## Crystals of three elements: minimum direct gap, effective electron mass and effective hole mass

For this exercise I calculated the minimum direct gap, effective electron mass and effective hole mass of 15 crystals of three elements with PBEsol+D3, running SIESTA, and collected the results in the table below. The crystal structures come from an earlier relaxation with r2SCAN. I did not calculate the mean atomic mass. It comes directly from the chemical formula.

<table>
<tr><th>crystal</th><th>structure</th><th>minimum direct gap (eV)</th><th>mean atomic mass (u)</th><th>electron mass (mₑ)</th><th>hole mass (mₑ)</th></tr>
<tr><td>SiCO4</td><td>I4_1md</td><td>4.84</td><td>17.3</td><td>0.51</td><td>1.905</td></tr>
<tr><td>Al2SiO5</td><td>P-1</td><td>5.75</td><td>20.3</td><td>0.41</td><td>2.411</td></tr>
<tr><td>Si3GeO8</td><td>C2</td><td>4.86</td><td>23.7</td><td>0.68</td><td>2.333</td></tr>
<tr><td>SnSiO4</td><td>P2</td><td>2.12</td><td>35.1</td><td>0.46</td><td>4.481</td></tr>
<tr><td>MgZn3O4</td><td>Pm</td><td>1.25</td><td>35.6</td><td>0.20</td><td>0.643</td></tr>
<tr><td>Sr3Si2P4</td><td>C2/c</td><td>1.06</td><td>49.2</td><td>0.39</td><td>1.552</td></tr>
<tr><td>ZnSnO2</td><td>Pmmn</td><td>1.04</td><td>54.0</td><td>0.16</td><td>0.682</td></tr>
<tr><td>Al2In3P5</td><td>I-4m2</td><td>1.24</td><td>55.3</td><td>0.17</td><td>0.231</td></tr>
<tr><td>Zn2SeS</td><td>R3m</td><td>1.58</td><td>60.4</td><td>0.13</td><td>0.293</td></tr>
<tr><td>Zn2SeS</td><td>P3m1</td><td>1.69</td><td>60.4</td><td>0.14</td><td>0.335</td></tr>
<tr><td>Ga2AsP</td><td>Pmn2_1</td><td>1.08</td><td>61.3</td><td>0.07</td><td>0.157</td></tr>
<tr><td>SrPbO3</td><td>P6_3mc</td><td>1.31</td><td>68.6</td><td>0.39</td><td>2.276</td></tr>
<tr><td>Sr3Si2As4</td><td>C2/c</td><td>0.97</td><td>68.7</td><td>0.39</td><td>0.360</td></tr>
<tr><td>Zn5HgTe6</td><td>Cm</td><td>0.92</td><td>107.8</td><td>0.07</td><td>0.157</td></tr>
<tr><td>Cd5Te4Se</td><td>I-4m2</td><td>0.57</td><td>115.1</td><td>0.05</td><td>0.144</td></tr>
</table>

- The minimum direct gap ranges from 0.57 eV for Cd5Te4Se up to 5.75 eV for Al2SiO5.
- As a rule, where the mean atomic mass is higher, the minimum direct gap is smaller.
- There are exceptions, such as SrPbO3 and ZnSnO2: SrPbO3 has the higher mean atomic mass (68.6 u against 54.0 u), yet its minimum direct gap is larger (1.31 eV against 1.04 eV).
- Zn2SeS (R3m) and Sr3Si2P4 do not follow the tendency either: Zn2SeS (R3m) has the higher mean atomic mass (60.4 u against 49.2 u), yet its minimum direct gap is larger (1.58 eV against 1.06 eV).
- Among the 6 crystals that contain silicon, the minimum direct gap averages 3.27 eV. The remaining crystals average 1.19 eV.